**Lattice parameter a and lattice parameter b of crystals of space group Pmm2 that contain tellurium**

Using rev-vdW-DF2 in Quantum ESPRESSO, lattice parameter a and lattice parameter b were calculated for 10 crystals of space group Pmm2 that contain tellurium, and the table gives the results. Mean atomic masses are taken from the formula and are not results of the calculations.

| crystal | mean atomic mass (u) | a (Å) | b (Å) |
|---|---|---|---|
| ReW2MoTe8 | 139 | 3.501 | 14.254 |
| NbReW2Te8 | 139 | 3.565 | 14.133 |
| NbW2MoTe8 | 131 | 3.588 | 13.940 |
| WMo3Te8 | 124 | 3.549 | 14.099 |
| VWMo2Te8 | 121 | 3.562 | 13.858 |
| TiWMo2Te8 | 120 | 3.580 | 13.867 |
| Pt3MoTe2Se6 | 118 | 3.533 | 12.163 |
| W3MoTe2Se6 | 115 | 3.365 | 13.444 |
| Ta3MoTe2Se6 | 114 | 3.397 | 13.386 |
| VMo3Te6S2 | 97 | 3.452 | 13.805 |

With 14.254 Å, ReW2MoTe8 has the largest lattice parameter b in the table, while Pt3MoTe2Se6 has the smallest, 12.163 Å. In most cases, the lattice parameter b is larger where the mean atomic mass is higher. Pt3MoTe2Se6 runs against this: its mean atomic mass is higher than that of VMo3Te6S2 (118 u against 97 u), yet its lattice parameter b, 12.163 Å, is smaller than the 13.805 Å of VMo3Te6S2.